**Calculated mean nearest-neighbour distance and formation energy for crystals of space group P6_3mc**

This table collects 13 crystals of space group P6_3mc. Their mean nearest-neighbour distance and formation energy were calculated with VASP 6.6.1 at the PBEsol level. Keep in mind that the mean atomic mass comes from the chemical formula, not from the calculations.

```
crystal   mean nearest-neighbour distance (Å)  formation energy (eV/atom)  mean atomic mass (u)
SrReO3                                  2.104                     -1.9545                    64
YInCO                                   2.216                     -1.1849                    58
Al3InN4                                 1.928                     -1.1141                    31
CdO                                     2.196                     -1.0151                    64
MgScPtSi                                2.653                     -0.7719                    73
LiLaGe                                  2.801                     -0.6716                    73
Sc5C3N                                  2.131                     -0.6599                    31
Zn3HgS4                                 2.350                     -0.6419                    66
NbCrAlC                                 2.186                     -0.3550                    46
TaCrAlC                                 2.184                     -0.3476                    68
Al5PC3                                  2.039                     -0.1090                    22
AuCSN                                   1.514                      0.4515                    64
In5C3N                                  2.189                      0.7762                    69
```

On the whole, mean nearest-neighbour distance and mean atomic mass rise together here: a larger mean nearest-neighbour distance usually comes with a higher mean atomic mass. The trend does not hold for YInCO and TaCrAlC. YInCO has a larger mean nearest-neighbour distance than TaCrAlC (2.216 Å and 2.184 Å). Its mean atomic mass of 58 u is still lower than the 68 u of TaCrAlC. The mean nearest-neighbour distance spans from 1.514 Å for AuCSN up to 2.801 Å for LiLaGe.